In this section we turn to 8 crystals of space group P3m1, whose c-axis phonon-limited electron mobility at 300 K and elastic constant C13 were calculated with PBEsol using Quantum ESPRESSO and are set out in the table below. Mobilities combine HSE06 bands (VASP) with GGA electron–phonon couplings (Quantum ESPRESSO).

| crystal | c-axis phonon-limited electron mobility at 300 K (cm²/(V s)) | C13 (GPa) |
|---|---|---|
| AlIn2N3 | 1728.6 | 89 |
| GaInP2 | 1508.1 | 38 |
| AlGa2N3 | 1328.0 | 87 |
| InBSbP | 485.3 | 30 |
| GaBP2 | 484.4 | 42 |
| MgBeSe2 | 401.3 | 36 |
| MgCdSe2 | 363.1 | 36 |
| CaGaSiH | 165.9 | 24 |

The highest elastic constant C13 in the table belongs to AlIn2N3 and the lowest to CaGaSiH, the two values being 89 GPa and 24 GPa. Comparing the c-axis phonon-limited electron mobility at 300 K with the elastic constant C13, one finds that the two mostly rise together, a higher c-axis phonon-limited electron mobility at 300 K going with a higher elastic constant C13 in most of the table. The tendency does not hold everywhere. Compared with MgBeSe2, InBSbP has the higher c-axis phonon-limited electron mobility at 300 K (485.3 cm²/(V s) against 401.3 cm²/(V s)) but an elastic constant C13 that is lower, 30 GPa against 36 GPa.